### Table of effective electron mass, effective hole mass and minimum direct gap for crystals that contain cadmium

For 11 crystals that contain cadmium, the table gives the effective electron mass, effective hole mass and minimum direct gap as calculated in GPAW 26.7.0 at the GLLB-SC level. These calculations start from structures relaxed with r2SCAN. Unlike the other columns, the mean atomic mass is fixed by the formula alone.

\begin{tabular}{lrrrrr}
\hline
crystal & structure & electron mass (mₑ) & hole mass (mₑ) & minimum direct gap (eV) & mean atomic mass (u) \\
\hline
CdPbTe2 & I4/mcm & 0.24 & 1.08 & 0.93 & 143.7 \\
CdTe & wurtzite & 0.08 & 0.24 & 1.38 & 120.0 \\
CdPbSe2 & I4/mcm & 0.27 & 0.31 & 0.61 & 119.4 \\
Zn2CdTe3 & C222\_1 & 0.09 & 0.20 & 1.66 & 104.3 \\
Cd4TeSe2S & P3m1 & 0.10 & 0.28 & 0.59 & 95.9 \\
Cd3Se2S & R3 & 0.12 & 0.32 & 1.66 & 87.9 \\
ZnCd5S6 & Cm & 0.17 & 0.39 & 2.40 & 68.3 \\
Zn2Cd2SeS3 & P3m1 & 0.16 & 0.41 & 2.26 & 66.3 \\
CdO & P4\_2/mnm & 0.16 & 0.38 & 0.97 & 64.2 \\
BeCd2SeS2 & P3m1 & 0.19 & 0.41 & 2.01 & 62.8 \\
Mg3CdTeS3 & P3m1 & 0.28 & 0.52 & 2.16 & 51.1 \\
\hline
\end{tabular}

CdPbTe2 has the largest effective hole mass in the table, 1.08 mₑ, and Zn2CdTe3 has the smallest effective hole mass, 0.20 mₑ. There is a tendency for the effective electron mass to be larger when the effective hole mass is larger. Zn2Cd2SeS3 and CdPbSe2 run counter to this tendency. The effective hole mass of Zn2Cd2SeS3 (0.41 mₑ) exceeds that of CdPbSe2 (0.31 mₑ), whereas the effective electron mass of Zn2Cd2SeS3 (0.16 mₑ) is smaller than that of CdPbSe2 (0.27 mₑ).